### Table of formation energy and mean nearest-neighbour distance for crystals that contain aluminium

For 13 crystals that contain aluminium we computed the formation energy and mean nearest-neighbour distance with PBEsol in VASP 6.6.1, and the results are collected in the table.

| crystal | formation energy (eV/atom) | mean nearest-neighbour distance (Å) |
|---|---|---|
| Al2O3 (I4/mmm) | -2.99 | 1.769 |
| Al4In2WO12 (P1) | -2.44 | 1.882 |
| AlFeO3 (R3c) | -2.11 | 1.893 |
| AlCuSn2O6 (R3) | -1.75 | 1.975 |
| ScAl2InN4 (Aem2) | -1.15 | 1.951 |
| AlGa2BN4 (Pm) | -0.83 | 1.742 |
| Al6Cu3PtRu2 (P4/mmm) | -0.54 | 2.571 |
| AlGaInP3 (C222) | -0.38 | 2.397 |
| Al2Ni3Cu3 (Pmm2) | -0.33 | 2.503 |
| AlGa7Au4 (Amm2) | -0.27 | 2.619 |
| Al5CoAg (Cm) | -0.13 | 2.540 |
| AlCu2Ag (P3m1) | -0.08 | 2.520 |
| K3NaAl2In2 (P-4m2) | 0.11 | 3.246 |

Among these crystals, AlGa2BN4 has the smallest mean nearest-neighbour distance, 1.742 Å, while K3NaAl2In2 has the largest mean nearest-neighbour distance, 3.246 Å. If you compare two crystals from the table, the one with the higher formation energy usually also has the larger mean nearest-neighbour distance. Compare AlGa2BN4 with AlFeO3. Although AlGa2BN4 has a higher formation energy (-0.83 eV/atom versus -2.11 eV/atom), its mean nearest-neighbour distance is smaller (1.742 Å versus 1.893 Å). Al2Ni3Cu3 and Al6Cu3PtRu2 do not follow the tendency either. With -0.33 eV/atom for Al2Ni3Cu3 and -0.54 eV/atom for Al6Cu3PtRu2, the formation energy is higher for Al2Ni3Cu3, while the mean nearest-neighbour distance is smaller for Al2Ni3Cu3, at 2.503 Å against 2.571 Å.